## Calculated defect formation energy and density of states near the Fermi level for point defects in crystals that contain selenium

Below are defect formation energy and density of states near the Fermi level of 10 point defects in crystals that contain selenium. None of the values is measured. They were computed in VASP with r2SCAN.

<table>
<tr><th>crystal</th><th>crystal structure</th><th>defect</th><th>defect formation energy (eV)</th><th>DOS within 0.4 eV of the Fermi level (states/eV per atom)</th></tr>
<tr><td>NiSe</td><td>NiAs type</td><td>Ni-on-Se antisite, cell of 32 atoms</td><td>1.0</td><td>0.8</td></tr>
<tr><td>In5CuSe8</td><td>F-43m</td><td>In vacancy (4-fold site), cell of 27 atoms</td><td>3.4</td><td>0.6</td></tr>
<tr><td>TaNb3Se8</td><td>P2/m</td><td>Se vacancy (site 2 of 4), cell of 23 atoms</td><td>2.6</td><td>0.6</td></tr>
<tr><td>PdSe</td><td>NiAs type</td><td>Pd vacancy, cell of 35 atoms</td><td>-0.2</td><td>0.5</td></tr>
<tr><td>YSe</td><td>rock salt</td><td>H interstitial, cell of 33 atoms</td><td>-0.1</td><td>0.5</td></tr>
<tr><td>Cu3SbSe4</td><td>I-42m</td><td>Cu-on-Sb antisite, cell of 32 atoms</td><td>0.4</td><td>0.5</td></tr>
<tr><td>ZrHfSe4</td><td>R-3m</td><td>Se vacancy (next to 3 Hf, 3 Se and 1 Zr), cell of 23 atoms</td><td>-0.2</td><td>0.4</td></tr>
<tr><td>In2TeSe</td><td>R-3m</td><td>Te vacancy, cell of 27 atoms</td><td>1.2</td><td>0.3</td></tr>
<tr><td>PtTeSe</td><td>P3m1</td><td>Se-on-Pt antisite, cell of 27 atoms</td><td>1.9</td><td>0.3</td></tr>
<tr><td>CdSnTeSe</td><td>R3m</td><td>Se vacancy, cell of 27 atoms</td><td>2.2</td><td>0.1</td></tr>
</table>

The density of states near the Fermi level and the defect formation energy show no clear relation in this table. Each defect is neutral. Its energy counts atoms as exchanged with the pure elements.